## Data set: formation energy and minimum direct gap of crystals of space group Amm2 that contain nitrogen

The table below gives calculated formation energy and minimum direct gap for 13 crystals of space group Amm2 that contain nitrogen, obtained with PBEsol as implemented in VASP 6.6.1.

```
crystal     formation energy (eV/atom)  minimum direct gap (eV)
YScAlN3                          −1.51                    0.354
PbPN3                             0.36                    0.357
YGa2In3N6                        −0.23                    0.361
Ga2B2PN3                         −0.23                    0.593
Y5GaN6                           −1.45                    0.751
SnH5CBr3N2                       −0.55                    0.757
HfPN3                            −1.02                    0.767
Y2AlIn3N6                        −0.67                    0.777
SrCa3Zn2N4                       −0.75                    0.862
AlGa2In3N6                       −0.10                    1.157
SnPN3                            −0.13                    1.470
Sc5GaN6                          −1.66                    1.506
Li4PC2N3                         −0.48                    2.104
```

The minimum direct gap of a crystal here gives little indication of its formation energy. PbPN3 has the highest formation energy of all entries, at 0.36 eV/atom. At the other end is Sc5GaN6, with −1.66 eV/atom. Calculations of this kind cannot tell whether every crystal listed here can be made. Some are known only as theoretical structures.